### Crystals of space group Cmmm: calculated density and volume per atom

I calculated density and volume per atom for 12 crystals of space group Cmmm with AM05, using SIESTA. The results are collected in the table below. Unlike the other values, the mean atomic mass follows from the formula alone.

```
crystal	mean atomic mass (u)	density (g/cm³)	volume per atom (Å³)
Ca3MgF8	24.7	3.21	12.763
Ca3ZnO4	31.2	4.09	12.680
TlBiCl4	92.5	4.29	35.799
YNbO4	41.0	5.16	13.174
Sr3ZnO4	49.0	5.28	15.414
ZnCd3S4	66.4	5.83	18.901
Cd2PbS3	88.0	5.94	24.622
YTaO4	55.6	7.02	13.168
FeNi2	57.7	9.03	10.617
AlIn3Pt2	126.9	10.23	20.599
NbWMo2	117.2	12.22	15.923
AgW	145.9	14.99	16.154
```

The volume per atom and the mean atomic mass tend to rise together: a larger volume per atom usually comes with a higher mean atomic mass. An exception is TlBiCl4: its volume per atom (35.799 Å³) is larger than that of AgW (16.154 Å³), yet its mean atomic mass (92.5 u) is lower than that of AgW (145.9 u). Of all the crystals, TlBiCl4 has the largest volume per atom, at 35.799 Å³, and FeNi2 has the smallest, at 10.617 Å³.